### Crystals of four elements: calculated density, mean nearest-neighbour distance and net spin moment per atom

Calculations with vdW-DF-cx in SIESTA yielded the density, mean nearest-neighbour distance and net spin moment per atom of 6 crystals of four elements, which are listed below. It should be kept in mind that not all of these crystals are necessarily synthesisable. The calculations do not address this, and some of the structures are purely hypothetical.

| crystal | structure | density (g/cm³) | mean nearest-neighbour distance (Å) | net moment per atom (μB) |
|---|---|---|---|---|
| Mn3AlAuO8 | Cm | 6.4 | 1.88 | 0.7 |
| Mn3TlAuO8 | Cm | 7.6 | 1.93 | 0.6 |
| Ba2MnWO6 | Fm-3m | 7.4 | 2.15 | 0.5 |
| Ba2LaRuO6 | R-3 | 6.5 | 2.16 | 0.3 |
| FeCoPdRh | Pmmm | 10.5 | 2.61 | 1.4 |
| FeNiPdPt | Pmmm | 13.1 | 2.63 | 1.2 |

Crystals with a larger mean nearest-neighbour distance tend to have a higher density as well. Not all crystals follow this pattern. The mean nearest-neighbour distance is larger for Ba2LaRuO6 (2.16 Å) than for Mn3TlAuO8 (1.93 Å), whereas the density of Ba2LaRuO6 (6.5 g/cm³) is lower than that of Mn3TlAuO8 (7.6 g/cm³). The 3 crystals that contain manganese have a mean density of 7.1 g/cm³, compared with 10.0 g/cm³ for the remainder.